Band gaps of crystals that contain strontium

This table lists the band gaps of 10 crystals that contain strontium, which I calculated with LDA (VWN) in FLEUR MaX-R8.1. All structures come from an earlier relaxation with HSE06, and I used them as they were. The mean atomic mass follows from the chemical formula alone, so it is not a computed result.

```
crystal           structure  mean atomic mass (u)  band gap (eV)
Sr2VAlO6              Fm-3m                    35          1.269
SrTiO3     cubic perovskite                    37          1.786
SrCaTi2O6            P4/mmm                    32          1.802
SrSnO3                 Imma                    51          1.825
BaSrO2                P-3m1                    64          2.588
SrO               NiAs type                    52          2.914
Sr2TaAlO6             Fm-3m                    48          3.622
SrF2               fluorite                    42          6.528
SrCaF4               P4/mmm                    34          6.557
SrCaF4               P4/nmm                    34          6.606
```

The band gap is largest for SrCaF4 (P4/nmm), at 6.606 eV, and smallest for Sr2VAlO6, at 1.269 eV. The mean atomic mass and the band gap appear unrelated in this set of crystals.